### Calculated surface energy and mean nearest-neighbour distance of films that contain carbon

This table holds the surface energy and mean nearest-neighbour distance of 13 films that contain carbon. All values were computed in SIESTA at the PBE level.

| crystal | crystal structure | film | surface energy (J/m²) | mean nearest-neighbour distance (Å) |
|---|---|---|---|---|
| Sr2AuC(001) | Cmcm | 5.0 Å | 0.6 | 2.7785 |
| TiC(110) | zinc blende | 8.3 Å | 2.0 | 2.0015 |
| CaSc2CO2(100) | I4/mmm | 3.9 Å | 0.9 | 2.1028 |
| NbC(001) | rock salt | 9.0 Å | 1.5 | 2.1500 |
| LaC2(110) | I4/mmm | 11.0 Å | 0.6 | 1.7662 |
| TiTaNbC3(010) | Imm2 | 8.8 Å | 1.6 | 2.1355 |
| Si2GeSnC2(010) | Cm | 6.9 Å | 1.2 | 1.9970 |
| Tl2CO(11-20) | P3m1 | 5.8 Å | 0.7 | 2.2826 |
| Ti4C3N(11-20) | R-3m | 4.6 Å | 3.7 | 2.1099 |
| HfC(11-20) | P6_3mc | 9.4 Å | 2.0 | 2.1531 |
| Si2C(110) | Imma | 5.1 Å | 1.1 | 1.8357 |
| SnGeSiC(11-20) | R3m | 7.5 Å | 1.1 | 2.0849 |
| Hf2TiCN2(10-10) | P-3m1 | 5.5 Å | 2.8 | 2.0389 |

The mean nearest-neighbour distance is largest for Sr2AuC(001) (2.7785 Å) and smallest for LaC2(110) (1.7662 Å). Sorted by surface energy, the crystals show no clear pattern in their mean nearest-neighbour distances.